Calculated Debye temperature and mean nearest-neighbour distance of crystals of three elements

The values in the table below are the Debye temperature and mean nearest-neighbour distance of 16 crystals of three elements, calculated with PET-OMAD-S using UPET 0.3.1.

```
crystal   structure  elastic Debye temperature (K)  mean nearest-neighbour distance (Å)
Hg5Se4S         R3m                            144                               2.6197
ScInN2       P4/nmm                            599                               2.2238
Zn4SeO3       P-43m                            305                               2.0559
KLuS2          R-3m                            231                               2.8036
AlRu3Si2      P-3m1                            515                               2.5062
Rb3KCl4       Pm-3m                            185                               3.2396
TiTaAl2      P4/mmm                            400                               2.7885
TiMoN2        P-3m1                            782                               2.1249
Sc2GeS4       I-4m2                            420                               2.5366
Lu2ZrB6        R-3m                            642                               2.0637
Zr2Hf5C7       C2/m                            529                               2.3060
MgCO3          R-3c                            769                               1.4522
Sc2AlN3      I4/mmm                            941                               2.0944
K2AgP          Cmcm                            221                               2.8720
Pt4SiGe        Cmmm                            244                               2.4829
YGa2N3         Immm                            520                               2.1237
```

The highest Debye temperature belongs to Sc2AlN3 and the lowest Debye temperature belongs to Hg5Se4S, with values of 941 K and 144 K. The mean nearest-neighbour distance and the Debye temperature broadly run against each other here, so that a larger mean nearest-neighbour distance usually comes with a lower Debye temperature.

ScInN2 and Zn4SeO3 go against the trend. With a mean nearest-neighbour distance of 2.2238 Å, ScInN2 lies above Zn4SeO3 at 2.0559 Å, while its Debye temperature is higher, at 599 K against 305 K. Although the mean nearest-neighbour distance of Sc2AlN3 (2.0944 Å) is close to that of YGa2N3 (2.1237 Å), the two crystals are quite far apart in Debye temperature, with 941 K against 520 K. The mean Debye temperature is 710 K for the 4 crystals that contain nitrogen and 384 K for all the others.